### Crystals of two elements: transverse speed of sound, minimum optical phonon frequency and maximum zone-centre phonon frequency without LO shift

The table lists the transverse speed of sound, minimum optical phonon frequency and maximum zone-centre phonon frequency without LO shift of 13 crystals of two elements. All values were calculated with PBEsol in the unnamed code.

```
crystal	transverse speed of sound (km/s)	min. optical phonon at Γ (cm⁻¹)	max. phonon at Γ, no LO shift (cm⁻¹)
ThHg2 (P6_3/mmc)	1.6	57.9	135.3
TaRu (P4/mmm)	2.3	140.1	156.3
PdPt3 (Cu3Au type)	1.9	128.1	211.2
Nb7Ru (I4/mmm)	2.7	127.4	246.6
Zn2Si (antifluorite)	2.1	136.3	249.7
BaAl2 (cubic Laves)	2.8	96.4	268.8
Ti3Mo5 (Im-3m)	1.8	164.5	275.4
MnNi3 (Cu3Au type)	3.5	223.5	301.2
Nb2Ni (I4/mcm)	2.7	94.3	318.2
AlW3 (Pm-3n)	3.1	126.2	352.4
Mn3Si (P6_3/mmc)	2.9	143.3	385.9
NbO (Pm-3m)	4.7	163.8	508.2
WO3 (P4/nmm)	3.7	-170.4	1033.4
```

The lowest transverse speed of sound belongs to ThHg2 (1.6 km/s). The highest belongs to NbO (4.7 km/s). In most cases, a higher transverse speed of sound comes with a higher maximum zone-centre phonon frequency without LO shift.

TaRu and Ti3Mo5 break the pattern. The transverse speed of sound is 2.3 km/s for TaRu and 1.8 km/s for Ti3Mo5. The maximum zone-centre phonon frequency without LO shift is 156.3 cm⁻¹ for TaRu and 275.4 cm⁻¹ for Ti3Mo5, so that of TaRu is lower. The 3 crystals that contain niobium have a mean transverse speed of sound of 3.4 km/s. The others have a mean of 2.6 km/s.

Imaginary phonon frequencies appear in the table with a minus sign. Their presence means this form of the structure is not stable.